## Formation energies across crystals of three elements

Here we have 15 crystals of three elements, and the table gives their formation energies as we calculate them with PET-MAD-S 1.6 in UPET. We work out the mean atomic mass from the formula, so it isn't a result of the calculations.

\begin{tabular}{lrrr}
\hline
crystal & structure & formation energy (eV/atom) & mean atomic mass (u) \\
\hline
Ta4NbC5 & P-6m2 & -0.3021 & 87.7 \\
TiNbIr4 & F-43m & -0.3594 & 151.6 \\
K2TeBr6 & P4/mnc & -1.2918 & 76.1 \\
Na3AsS3 & R3c & -1.0317 & 34.3 \\
ZrTa2Au & Ama2 & -0.1293 & 162.5 \\
Ga4BiSb3 & P-43m & -0.1796 & 106.6 \\
NaZn2Ga2 & I4/mmm & -0.1220 & 58.6 \\
Sn2Pb3S5 & C2/m & -0.5905 & 101.9 \\
Zr3PtS8 & R-3m & -1.4068 & 60.4 \\
In6As5P & Pm & -0.3774 & 91.2 \\
TaRe2Mo & P2/m & -0.1004 & 162.3 \\
Al2B3As5 & C2 & -0.1418 & 46.1 \\
Sn4Se3S & Pmmm & -0.4150 & 93.0 \\
MgCdSe2 & P-6m2 & -1.0364 & 73.7 \\
Si2Ge3Sn & Cmc2\_1 & 0.0442 & 65.5 \\
\hline
\end{tabular}

Mean atomic mass goes up and down with no clear relation to formation energy in these crystals. Among these crystals, 4 contain sulfur. Their formation energy averages −0.8610 eV/atom, compared with −0.3633 eV/atom for the others. If we scan the formation energy column, Si2Ge3Sn comes out on top and Zr3PtS8 ends up at the bottom.